Here you will find calculated values of the electronic permittivity, minimum direct gap and static permittivity for 9 crystals of space group Immm. The calculations were done with r2SCAN in the unnamed code.

```
crystal    electronic relative permittivity  minimum direct gap (eV)  static relative permittivity
YSc2In2N5                             8.698                     1.57                            48
Hf3SiO8                               4.274                     3.33                            34
HfTiGe2O8                             4.847                     2.02                            33
Hf3PbO8                               4.768                     1.94                            24
Hf3SnO8                               4.278                     3.41                            22
SrZn2O3                               4.145                     2.53                            21
SrMg2O3                               3.274                     4.09                            14
Na2PtO2                               4.152                     2.30                             8
LiC                                   3.138                     3.98                             6
```

The minimum direct gap ranges from 1.57 eV for YSc2In2N5 to 4.09 eV for SrMg2O3. There is a tendency, with some exceptions, for the minimum direct gap to be smaller in crystals where the electronic permittivity is higher. Compare Hf3SnO8 with SrZn2O3. Although Hf3SnO8 has the higher electronic permittivity (4.278, against 4.145 for SrZn2O3), its minimum direct gap of 3.41 eV is larger than the 2.53 eV of SrZn2O3.